### Crystals of two elements and their effective hole mass, effective electron mass and volume per atom

We tabulate the effective hole mass, effective electron mass and volume per atom for 8 crystals of two elements. Every entry was calculated. The method is SCAN+rVV10, and the program is VASP.

| crystal | hole mass (mₑ) | electron mass (mₑ) | volume per atom (Å³) |
|---|---|---|---|
| CdTe (wurtzite) | 0.2 | 0.1 | 34.4 |
| GaN (wurtzite) | 0.4 | 0.2 | 11.4 |
| ZnO (wurtzite) | 0.5 | 0.2 | 11.7 |
| AlN (rock salt) | 0.6 | 0.4 | 8.1 |
| CaF2 (fluorite) | 2.0 | 0.6 | 13.3 |
| TeO2 (P4_12_12) | 2.8 | 0.9 | 14.4 |
| PdO2 (CdI2 type) | 3.1 | 0.7 | 11.1 |
| SiO2 (I-42d) | 3.7 | 0.5 | 14.6 |

Crystals with a larger effective electron mass mostly have a larger effective hole mass as well. This is a tendency, not a strict rule. Compare TeO2 with SiO2. The effective electron mass is larger for TeO2, at 0.9 mₑ against 0.5 mₑ. The effective hole mass of TeO2, 2.8 mₑ, is nevertheless smaller than that of SiO2, 3.7 mₑ. 4 crystals contain oxygen. Their mean effective electron mass is 0.6 mₑ. The mean for the others is 0.3 mₑ. The largest effective electron mass belongs to TeO2, with 0.9 mₑ. The smallest belongs to CdTe, with 0.1 mₑ.